## Results for crystals of two elements: Poisson's ratio, maximum zone-centre phonon frequency without LO shift and minimum optical phonon frequency

I ran PET-OMAD-S calculations in UPET for 8 crystals of two elements, and the table gives the resulting Poisson's ratio, maximum zone-centre phonon frequency without LO shift and minimum optical phonon frequency.

```json
[
  {"crystal": "GeO2", "structure": "Pa-3", "Poisson's ratio": 0.26, "max. phonon at Γ, no LO shift (cm⁻¹)": 684.72, "min. optical phonon at Γ (cm⁻¹)": 181},
  {"crystal": "Al3Ni5", "structure": "Cmmm", "Poisson's ratio": 0.28, "max. phonon at Γ, no LO shift (cm⁻¹)": 399.54, "min. optical phonon at Γ (cm⁻¹)": 135},
  {"crystal": "AlN", "structure": "P4_2/mnm", "Poisson's ratio": 0.28, "max. phonon at Γ, no LO shift (cm⁻¹)": 793.56, "min. optical phonon at Γ (cm⁻¹)": 137},
  {"crystal": "CdIr4", "structure": "R-3m", "Poisson's ratio": 0.29, "max. phonon at Γ, no LO shift (cm⁻¹)": 192.29, "min. optical phonon at Γ (cm⁻¹)": 64},
  {"crystal": "NbAl12", "structure": "Im-3", "Poisson's ratio": 0.33, "max. phonon at Γ, no LO shift (cm⁻¹)": 335.53, "min. optical phonon at Γ (cm⁻¹)": 122},
  {"crystal": "Al5Cu6", "structure": "C2/c", "Poisson's ratio": 0.37, "max. phonon at Γ, no LO shift (cm⁻¹)": 350.92, "min. optical phonon at Γ (cm⁻¹)": 54},
  {"crystal": "PbCl2", "structure": "fluorite", "Poisson's ratio": 0.38, "max. phonon at Γ, no LO shift (cm⁻¹)": 171.70, "min. optical phonon at Γ (cm⁻¹)": 75},
  {"crystal": "HfMo2", "structure": "cubic Laves", "Poisson's ratio": 0.38, "max. phonon at Γ, no LO shift (cm⁻¹)": 330.15, "min. optical phonon at Γ (cm⁻¹)": 131}
]
```

As a rule, though not without exceptions, a higher Poisson's ratio goes together with a lower maximum zone-centre phonon frequency without LO shift in this table. Compare Al5Cu6 with CdIr4. The Poisson's ratio is 0.37 for Al5Cu6 and 0.29 for CdIr4, so it is higher for Al5Cu6, yet the maximum zone-centre phonon frequency without LO shift of Al5Cu6, 350.92 cm⁻¹, is higher than the 192.29 cm⁻¹ of CdIr4.